The table below lists the longitudinal speed of sound and density of states near the Fermi level of 16 crystals that contain gold, as calculated with PBEsol in Quantum ESPRESSO.

| crystal | structure | longitudinal speed of sound (km/s) | DOS within 0.2 eV of the Fermi level (states/eV per atom) |
|---|---|---|---|
| Au3Pb | Cu3Au type | 2.658 | 0.3 |
| InAu2 | I4/mmm | 3.073 | 0.3 |
| InAu3 | Cu3Au type | 3.197 | 0.3 |
| CdAu3 | Cu3Au type | 3.277 | 0.3 |
| AlAu3 | Cu3Au type | 3.556 | 0.3 |
| MgAu | CsCl type | 3.598 | 0.3 |
| AgAu | P4/mmm | 3.598 | 0.2 |
| CuAuSn2 | P-3m1 | 3.648 | 0.3 |
| Zn3Au | Cu3Au type | 3.742 | 0.2 |
| ZnAlAu | half-Heusler | 3.817 | 0.3 |
| ScAlAu2 | Heusler | 3.853 | 0.4 |
| ZnNiAu2 | P4/mmm | 4.033 | 0.3 |
| Al2CuAu | P2/m | 4.378 | 0.3 |
| SrAuO2 | P4/mmm | 4.473 | 0.1 |
| TiAu | P4/nmm | 4.566 | 0.5 |
| Al2Au | antifluorite | 4.696 | 0.3 |

No consistent connection is found between the longitudinal speed of sound and the density of states near the Fermi level of the crystals listed.